Elastic constant C11 and longitudinal speed of sound of crystals of three elements

We calculate the elastic constant C11 and longitudinal speed of sound of 13 crystals of three elements with MACE-MPA-0, using MACE, and collect the results in the table below.

```
crystal      structure  C11 (GPa)  longitudinal speed of sound (km/s)
Li2MgPb       P6_3/mmc       64.8                                 3.4
AuAsO2            R-3m      112.9                                 3.9
LiTbSi    half-Heusler      114.0                                 4.8
LuZrHf2          P-6m2      138.6                                 3.5
ZrCu2Hg        Heusler      150.6                                 4.2
LiNbO3             R3c      170.8                                 5.9
MnCoPd6         P4/mmm      197.6                                 4.7
HfPtGe    half-Heusler      206.0                                 4.3
WTeO6             P4mm      326.9                                 7.3
HfZnO3            R-3c      348.5                                 6.1
TaCo6W           Fm-3m      366.0                                 5.7
ZrTaB2          P4/mmm      383.1                                 6.6
Hf3Ge3N8          R-3m      391.2                                 6.4
```

Most crystals that have a higher elastic constant C11 also show a higher longitudinal speed of sound. Compare ZrCu2Hg with LiTbSi: ZrCu2Hg has the higher elastic constant C11, 150.6 GPa against 114.0 GPa, while its longitudinal speed of sound of 4.2 km/s is lower than the 4.8 km/s of LiTbSi.